Table of band gap, mean nearest-neighbour distance and effective hole mass for crystals that contain bismuth

Below you find the band gap, mean nearest-neighbour distance and effective hole mass for 8 crystals that contain bismuth. The numbers are calculated values. We used r2SCAN+D3(BJ) in GPAW 26.7.0.

| crystal | band gap (eV) | mean nearest-neighbour distance (Å) | hole mass (mₑ) |
|---|---|---|---|
| BiClO (P4/nmm) | 2.981 | 2.56 | 1.005 |
| BiBr3 (P6_322) | 2.243 | 2.87 | 2.124 |
| BiTeCl (P6_3mc) | 1.492 | 2.98 | 0.799 |
| CaMg2Bi2 (P-3m1) | 1.093 | 2.98 | 0.158 |
| Bi4I3Br (Cm) | 0.900 | 3.04 | 0.602 |
| Bi2Te3 (R-3m) | 0.654 | 3.10 | 0.149 |
| Bi2Se3 (R-3m) | 0.589 | 2.90 | 0.279 |
| GeBiTe3 (P-31m) | 0.506 | 2.67 | 0.367 |

Compare the band gap with the effective hole mass. On the whole, a larger band gap comes with a larger effective hole mass. The tendency does not always hold. For CaMg2Bi2 the band gap is 1.093 eV, for GeBiTe3 it is 0.506 eV. The effective hole mass of CaMg2Bi2 is 0.158 mₑ, which is smaller than the 0.367 mₑ of GeBiTe3. The band gap spans a range from 0.506 eV for GeBiTe3 to 2.981 eV for BiClO.